# Exercise on point defects in crystals that contain silicon: maximum shift of a host atom and defect formation energy

We start from 10 point defects in crystals that contain silicon. For each of them the table gives the maximum shift of a host atom and defect formation energy, calculated at the MACE-MPA-0 level with MACE.

```
crystal	crystal structure	defect	max. shift of a host atom (Å)	defect formation energy (eV)
SiGeSn2O8	Immm	O vacancy (next to 1 Ge, 1 Si and 1 Sn), cell of 23 atoms	0.815	3.83
SiS	–	S-on-Si antisite, sheet, cell of 48 atoms	0.485	2.94
Si3Ge3N8	Imm2	N interstitial, cell of 29 atoms	0.478	5.00
ScInSi2O7	C2	O vacancy (site 3 of 4), cell of 32 atoms	0.375	5.60
SiC	Imm2	C-on-Si antisite (site 1 of 3), cell of 30 atoms	0.368	1.44
Si2Ge	Cm	Ge vacancy (next to 2 Ge and 2 Si), cell of 23 atoms	0.364	2.38
Si2GeN4	Pm	N vacancy (site 2 of 8), cell of 27 atoms	0.326	3.49
Co2Si	Pnma	B interstitial, cell of 25 atoms	0.293	1.45
SnSiO4	Cmmm	Si-on-Sn antisite, +1.5% biaxial strain in the (001) plane, cell of 24 atoms	0.247	-2.42
Si4SnC5	Cm	C vacancy (site 3 of 5), cell of 29 atoms	0.199	1.12
```

In most cases, the crystal with the higher defect formation energy also has the larger maximum shift of a host atom. The O vacancy in ScInSi2O7 and the O vacancy in SiGeSn2O8 go against this. The defect formation energy is higher for the O vacancy in ScInSi2O7 (5.60 eV) than for the O vacancy in SiGeSn2O8 (3.83 eV), whereas the maximum shift of a host atom of the O vacancy in ScInSi2O7, 0.375 Å, is smaller than that of the O vacancy in SiGeSn2O8, 0.815 Å. No crystal in the table exceeds the O vacancy in SiGeSn2O8 in maximum shift of a host atom (0.815 Å), and none falls below the C vacancy in Si4SnC5 (0.199 Å). We treat the defects as neutral, and the defect energies are given for exchange of atoms with the pure elements.